## Table of elastic constant C33 and band gap, crystals that contain strontium

For 8 crystals that contain strontium, elastic constant C33 and band gap were calculated with rev-vdW-DF2, using CP2K. The results are tabulated below.

```
crystal            C33 (GPa)  band gap (eV)
SrAl2Te4 (I422)         75.9            1.6
SrP2C (R-3m)            58.1            0.9
SrAs2C (R-3m)           48.0            0.7
Sr2Bi2Se5 (P-3m1)       51.0            0.6
Sr2ZnP2 (I4/mmm)        94.2            0.3
SrHfN2 (R-3m)          353.6            0.3
SrZrN2 (R-3m)          331.6            0.2
CsSr4 (R-3m)            21.5            0.0
```

Band gap ranges from 0.0 eV for CsSr4 to 1.6 eV for SrAl2Te4. Sorting by band gap gives no recognisable pattern in elastic constant C33.